# Calculated density and volume per atom of crystals that contain strontium

We calculate density and volume per atom for 9 crystals that contain strontium with PBE+D3(BJ), using VASP 6.6.1, and list them below. The calculations do not produce the mean atomic mass. The formula determines it.

<table>
<tr><th>crystal</th><th>structure</th><th>density (g/cm³)</th><th>volume per atom (Å³)</th><th>mean atomic mass (u)</th></tr>
<tr><td>SrBi3</td><td>Cu3Au type</td><td>9.52</td><td>31.15</td><td>179</td></tr>
<tr><td>SrPd2As2</td><td>I4/mmm</td><td>7.67</td><td>19.50</td><td>90</td></tr>
<tr><td>Sr2Sb2O</td><td>P-3m1</td><td>5.64</td><td>25.59</td><td>87</td></tr>
<tr><td>SrSi</td><td>Cmcm</td><td>3.60</td><td>26.70</td><td>58</td></tr>
<tr><td>SrO</td><td>P6_3/mmc</td><td>4.24</td><td>20.30</td><td>52</td></tr>
<tr><td>SrHfNbO6</td><td>F-43m</td><td>5.75</td><td>14.59</td><td>51</td></tr>
<tr><td>KSrHfNbO6</td><td>F-43m</td><td>6.13</td><td>13.39</td><td>49</td></tr>
<tr><td>SrAlSi</td><td>P-6m2</td><td>3.29</td><td>24.03</td><td>48</td></tr>
<tr><td>SrC8</td><td>P6/mmm</td><td>2.96</td><td>11.46</td><td>20</td></tr>
</table>

As a rule, where the mean atomic mass is higher, the volume per atom is larger too. Not every pair follows the rule. The mean atomic mass of SrPd2As2 is higher than that of SrSi, 90 u against 58 u, yet its volume per atom, 19.50 Å³, is smaller than that of SrSi, 26.70 Å³. Another case: SrHfNbO6 shows a higher mean atomic mass than SrAlSi does (51 u and 48 u), and still its volume per atom, at 14.59 Å³, is smaller than the 24.03 Å³ of SrAlSi. The largest volume per atom belongs to SrBi3 (31.15 Å³), the smallest to SrC8 (11.46 Å³).